Using VASP with r2SCAN+D4, the volume per atom and formation energy were calculated for 8 crystals that contain sulfur. The table below shows what came out. The column with the mean atomic mass is different from the others, because it depends only on the formula and not on any calculation.

```
crystal        structure  volume per atom (Å³)  formation energy (eV/atom)  mean atomic mass (u)
Pr2SO2             P-3m1                  18.4                       -3.57                  69.2
BiSbS3               R3m                  25.4                       -0.38                  85.4
Mg2SbS2         P6_3/mmc                  24.4                       -0.68                  46.9
GaSb3Te2Se2S2         Cm                  27.6                       -0.27                  91.2
Ga2SeS             P-6m2                  23.1                       -0.74                  62.6
Si2SeS3            P-3m1                  19.2                       -0.62                  38.6
CdS             wurtzite                  25.2                       -0.83                  72.2
Ga4TeSeS2           P3m1                  24.5                       -0.63                  68.7
```

There is a tendency in the table: where the volume per atom is larger, the mean atomic mass is usually higher as well. It is a tendency, not a strict law, so some crystals may not follow it. Mg2SbS2 does not follow this pattern. Its volume per atom of 24.4 Å³ is larger than the 18.4 Å³ of Pr2SO2, yet its mean atomic mass, 46.9 u, is lower than that of Pr2SO2 (69.2 u).